Here are the formation energy and maximum zone-centre phonon frequency without LO shift I got for 7 crystals of three elements. All values were calculated in VASP with r2SCAN.

| crystal | formation energy (eV/atom) | max. phonon at Γ, no LO shift (cm⁻¹) |
|---|---|---|
| InAuO2 (R-3m) | −1.1963 | 644 |
| B3PN2 (Imm2) | −0.5962 | 1012 |
| TiCo2Ir (P4/mmm) | −0.3508 | 267 |
| Hg3SeS2 (P3m1) | −0.2036 | 269 |
| CdSnAs2 (I-42d) | −0.2035 | 226 |
| In3P2N (I-4m2) | −0.1607 | 426 |
| CdGeN2 (R-3m) | 0.6670 | 920 |

The formation energy ranged from −1.1963 eV/atom for InAuO2 up to 0.6670 eV/atom for CdGeN2. I could not see any clear link between the formation energy and the maximum zone-centre phonon frequency without LO shift in these results.